The density, formation energy and mean nearest-neighbour distance of crystals that contain molybdenum as calculated

This table holds calculated density, formation energy and mean nearest-neighbour distance for 9 crystals that contain molybdenum. I ran the calculations in UPET at the PET-OMat-S level.

| crystal | density (g/cm³) | formation energy (eV/atom) | mean nearest-neighbour distance (Å) |
|---|---|---|---|
| Zr2MoC (P6_3/mmc) | 7.341 | -0.2308 | 2.462 |
| PdMoSi (half-Heusler) | 7.412 | 0.3028 | 2.560 |
| MoN (I4/mmm) | 7.935 | -0.2675 | 2.084 |
| CrMoN2 (Pmm2) | 7.963 | -0.4675 | 2.094 |
| Hf3Mo3CN5 (P3m1) | 11.364 | -0.9250 | 2.194 |
| W3Mo5N8 (Pm) | 11.693 | -0.4028 | 2.167 |
| NbWMo2 (Heusler) | 11.858 | -0.0931 | 2.773 |
| TaWMoN3 (R3) | 13.244 | -0.6373 | 2.204 |
| W3Mo4 (R-3m) | 13.514 | 0.3888 | 2.706 |

As a rule, the formation energy and the mean nearest-neighbour distance rise together in this table, though not in every case. One deviation concerns MoN and Hf3Mo3CN5: with -0.2675 eV/atom against -0.9250 eV/atom, MoN has the higher formation energy, yet its mean nearest-neighbour distance, 2.084 Å, is smaller than the 2.194 Å of Hf3Mo3CN5. No crystal here has a formation energy above that of W3Mo4 (0.3888 eV/atom) or below that of Hf3Mo3CN5 (-0.9250 eV/atom).